This table holds calculated band gap and volume per atom for 10 crystals that contain sulfur. The method was optB88-vdW, and the program was CP2K.

```
crystal   structure  band gap (eV)  volume per atom (Å³)
GeSnSeS3       P3m1           0.00                  22.9
WS2             R3m           1.04                  18.4
TaV2ReS8       P2/m           0.00                  18.5
AlAgS2         P3m1           1.61                  18.8
PtTeS         F-43m           0.61                  25.7
SeS2             C2           1.23                  24.8
WMoTe3S        P3m1           0.22                  24.7
CdGeS2       I4/mcm           0.00                  26.4
W2Se3S        P-3m1           0.72                  20.7
ZnS       rock salt           0.00                  16.8
```

The band gap and the volume per atom show no clear relation in this table.